For 14 crystals of space group P-3m1 I ran MACE-MPA-0 calculations in MACE. The table gives the resulting elastic constant C13, Young's modulus and elastic constant C33.

```
crystal    C13 (GPa)  Young's modulus (GPa)  C33 (GPa)
GdScO3           111                     89      167.6
CrRe2            162                    176      370.1
Nb4CS2N          133                    213      280.3
BaNa2S2           23                     56       55.7
Al2GaInS6         50                     85      160.8
LaSi2Ge2          49                     42       86.5
ZrNb2CN2         216                    292      374.4
La2SeO2           64                    111      161.8
NiRu2            120                    338      402.1
Gd2SeO2           76                    142      183.3
VMoSe2           104                    110      254.9
YScMn2O6         116                    175      229.2
Zr2NbO6          220                    233      310.4
Hf2VN3           192                    322      412.3
```

A higher elastic constant C33 tends to go with a higher elastic constant C13, though not in every case. One exception: NiRu2 has a higher elastic constant C33 than Zr2NbO6, 402.1 GPa against 310.4 GPa, but its elastic constant C13 is lower, 120 GPa against 220 GPa.